**Crystals that contain tellurium: density, mean nearest-neighbour distance, band gap and bulk modulus**

This page collects calculated density, mean nearest-neighbour distance, band gap and bulk modulus for 6 crystals that contain tellurium. The calculations used r2SCAN+rVV10 as implemented in VASP.

| crystal | density (g/cm³) | mean nearest-neighbour distance (Å) | band gap (eV) | bulk modulus (GPa) |
|---|---|---|---|---|
| MgSnTe2 (P4/mmm) | 5.7 | 3.07 | 0.0 | 49 |
| GaInTe2 (P4/mmm) | 6.6 | 3.02 | 0.0 | 51 |
| As2Te2Se (R-3m) | 6.0 | 2.81 | 0.6 | 36 |
| HgPbTe2 (P4/mmm) | 8.8 | 3.14 | 0.0 | 47 |
| VTe2 (Pa-3) | 6.6 | 2.81 | 0.4 | 62 |
| WMoTe4 (P-6m2) | 8.5 | 2.72 | 0.9 | 40 |

Sorting by band gap roughly reverses the order by mean nearest-neighbour distance: a larger band gap mostly goes with a smaller mean nearest-neighbour distance.